## Crystals of space group P-6m2 that contain selenium: computed lattice parameter a and formation energy

For 9 crystals of space group P-6m2 that contain selenium, the lattice parameter a and formation energy given here come from PBE+D3(BJ) calculations run in the unnamed code.

```
crystal,a (Å),formation energy (eV/atom)
TiNbW2Se4S4,3.2902,-0.9010
NbW2MoSe4S4,3.2532,-0.8223
ReMo3Se2S6,3.1915,-0.7676
NbMo3Se8,3.3132,-0.7144
NbW3Se8,3.3131,-0.6251
TaMo2SnSe8,3.3907,-0.5013
GaTlSeS,3.8549,-0.3528
NaGaSeS,3.5087,-0.3410
NbSn3Se8,3.7133,-0.2920
```

In general, the formation energy is higher where the lattice parameter a is larger. The tendency does not hold for TiNbW2Se4S4 and ReMo3Se2S6. With a larger lattice parameter a (3.2902 Å against 3.1915 Å), TiNbW2Se4S4 still has a lower formation energy (−0.9010 eV/atom against −0.7676 eV/atom). The lattice parameter a of GaTlSeS, 3.8549 Å, is the largest lattice parameter a listed, while that of ReMo3Se2S6, 3.1915 Å, is the smallest lattice parameter a. Averaged over the 4 crystals that contain molybdenum, the lattice parameter a is 3.2872 Å, compared with 3.5360 Å for the rest.